**Point defects in crystals that contain magnesium: density of states near the Fermi level and maximum atomic spin moment**

The table lists the density of states near the Fermi level and maximum atomic spin moment of 7 point defects in crystals that contain magnesium, calculated with r2SCAN in the unnamed code. These calculations used structures relaxed in advance with PBEsol.

| crystal | crystal structure | defect | DOS within 0.4 eV of the Fermi level (states/eV per atom) | max. spin moment of an atom (μB) |
|---|---|---|---|---|
| MgHfFe2Re2 | Pm | Fe vacancy (site 1 of 3), cell of 35 atoms | 0.74 | 2.3 |
| MgTiCo6C2 | P4/mmm | C vacancy, cell of 39 atoms | 0.55 | 1.3 |
| Mg2Co3Ni3C2 | P-4m2 | Co-on-Mg antisite (next to 4 Co and 8 Ni), cell of 40 atoms | 0.54 | 2.2 |
| MgMnMo2N4 | P-3m1 | Cd-doped, cell of 32 atoms | 0.28 | 2.7 |
| LiMg6MnO8 | P4/mmm | Cl-doped, cell of 32 atoms | 0.07 | 3.8 |
| Mg6ZnCrO8 | P4/mmm | O vacancy (next to 2 Cr and 4 Mg), cell of 31 atoms | 0.05 | 3.1 |
| Mg3MnZn2O6 | P3m1 | Mg-on-Zn antisite (site 2 of 2), cell of 36 atoms | 0.02 | 4.0 |

A larger maximum atomic spin moment tends to accompany a lower density of states near the Fermi level, though not in every case. Contrary to this tendency, the density of states near the Fermi level of the Fe vacancy in MgHfFe2Re2 (0.74 states/eV per atom) is higher than that of the C vacancy in MgTiCo6C2 (0.55 states/eV per atom), even though the maximum atomic spin moment of the Fe vacancy in MgHfFe2Re2 (2.3 μB) is larger than that of the C vacancy in MgTiCo6C2 (1.3 μB). The 3 crystals in the table that contain oxygen differ in mean maximum atomic spin moment from the others: 3.6 μB compared with 2.1 μB.